Here you find 10 crystals that contain tantalum with their formation energy, elastic constant C12 and shear modulus, all calculated with PBEsol using VASP 6.6.1.

| crystal | structure | formation energy (eV/atom) | C12 (GPa) | shear modulus (GPa) |
|---|---|---|---|---|
| TiTaMo2 | Heusler | −0.12 | 168.38 | 49 |
| Ta3SiC4 | P-43m | 0.14 | 185.07 | 69 |
| TaSe4 | P4/mcc | −0.54 | 29.46 | 37 |
| Ta3W | P4/mmm | −0.04 | 189.45 | 74 |
| Mg4Ta2S9 | P-3c1 | −1.15 | 59.04 | 17 |
| TiTaCu2 | Heusler | 0.09 | 168.51 | 30 |
| TaNbRuW | F-43m | −0.11 | 164.92 | 121 |
| TiTaRuW | F-43m | −0.13 | 178.03 | 85 |
| TaNbSe8 | P422 | −0.57 | 28.34 | 37 |
| Ta3Be2 | P4/mbm | −0.16 | 98.24 | 110 |

The elastic constant C12 ranges from 28.34 GPa for TaNbSe8 up to 189.45 GPa for Ta3W. As a rule, where the elastic constant C12 is higher, the formation energy is higher too.

Not every pair fits. The formation energy of TiTaRuW is lower than that of TaNbRuW (−0.13 eV/atom against −0.11 eV/atom), although the elastic constant C12 of TiTaRuW is higher (178.03 GPa against 164.92 GPa). If I take only the 3 crystals that contain tungsten, the mean elastic constant C12 is 177.47 GPa. Without them it is 105.29 GPa.